We calculated the mean nearest-neighbour distance and density for 17 crystals of three elements, using PET-OMAD-S in UPET, and collected the results in the table that follows. The mean atomic mass isn't a result of the calculations. It follows directly from the formula.

```
crystal    structure  mean nearest-neighbour distance (Å)  mean atomic mass (u)  density (g/cm³)
Pb4TeS3           P1                                2.976                131.57            7.932
Ge2Sb2Te5         Cm                                2.846                114.09            6.348
GaAgTe2          R3m                                2.637                108.20            5.862
Nb3WMo3          R3m                                2.680                107.20           10.629
GaInSb2         C2/m                                2.866                107.02            7.190
La2SeS        P4/mmm                                2.954                 97.21            6.261
Hf4CN3          R-3m                                2.249                 96.00           13.755
Cs6Cl4O         R-3c                                3.048                 86.84            3.871
AlCu2Ir          R3m                                2.460                 86.57           11.413
Hf2SN2         P-3m1                                2.237                 83.41            9.958
Ba2PbO4       I4/mmm                                2.266                 77.98            7.338
RbZn4As3      P4/mmm                                2.643                 71.47            5.460
CaSiGe           R3m                                2.663                 46.93            3.455
AlGa5N6         P31m                                1.923                 38.30            5.665
AgNO3           R-3c                                1.493                 33.97            4.416
Ti3SiO8           Pm                                1.768                 24.97            2.700
Na3ClO         Pm-3m                                2.430                 24.08            2.213
```

The mean atomic mass and the mean nearest-neighbour distance go the same way on the whole, in that the higher the one, the larger the other, as a rule rather than without fail. Compare Hf4CN3 with CaSiGe. The mean atomic mass is higher for Hf4CN3 (96.00 u against 46.93 u), but the mean nearest-neighbour distance of Hf4CN3 is smaller (2.249 Å against 2.663 Å). Of all the crystals here, the mean nearest-neighbour distance is largest for Cs6Cl4O (3.048 Å) and smallest for AgNO3 (1.493 Å). The mean atomic mass of La2SeS is 97.21 u and that of Hf4CN3 is 96.00 u, about the same. Their mean nearest-neighbour distances, though, come out quite different: 2.954 Å and 2.249 Å.